## Calculated maximum zone-centre phonon frequency without LO shift, density and mean nearest-neighbour distance of crystals of two elements

The maximum zone-centre phonon frequency without LO shift, density and mean nearest-neighbour distance of 12 crystals of two elements were obtained from PET-OMAD-S calculations performed with UPET and are collected in the table.

| crystal | max. phonon at Γ, no LO shift (cm⁻¹) | density (g/cm³) | mean nearest-neighbour distance (Å) |
|---|---|---|---|
| GeO2 (P4_2/mnm) | 809.5 | 6.149 | 1.883 |
| SiGe (Pmma) | 476.8 | 3.938 | 2.381 |
| Ge2Sn (I4_1/amd) | 244.4 | 5.487 | 2.546 |
| CdSe (wurtzite) | 183.9 | 5.644 | 2.633 |
| LiAu (CsCl type) | 355.4 | 11.841 | 2.648 |
| ZnHg (WC type) | 165.5 | 11.733 | 2.780 |
| Nb5Sn3 (I4/mcm) | 284.7 | 8.952 | 2.786 |
| PtPb (NiAs type) | 154.9 | 15.210 | 2.788 |
| In2Au (antifluorite) | 116.5 | 10.134 | 2.832 |
| AlGa (R-3m) | 248.5 | 4.816 | 2.833 |
| InHg (R-3m) | 133.8 | 10.675 | 3.007 |
| InI (Cmcm) | 87.9 | 5.818 | 3.202 |

Crystals with a higher maximum zone-centre phonon frequency without LO shift tend to have a smaller mean nearest-neighbour distance. Not every pair fits. For Nb5Sn3 the maximum zone-centre phonon frequency without LO shift is 284.7 cm⁻¹ and the mean nearest-neighbour distance is 2.786 Å. For CdSe they are 183.9 cm⁻¹ and 2.633 Å. The mean nearest-neighbour distance of Nb5Sn3 is larger, although its maximum zone-centre phonon frequency without LO shift is higher. A further exception is observed for AlGa and ZnHg: the maximum zone-centre phonon frequency without LO shift of AlGa is higher (248.5 cm⁻¹ against 165.5 cm⁻¹), but its mean nearest-neighbour distance is larger than that of ZnHg (2.833 Å against 2.780 Å). The mean nearest-neighbour distance ranges from 1.883 Å for GeO2 to 3.202 Å for InI.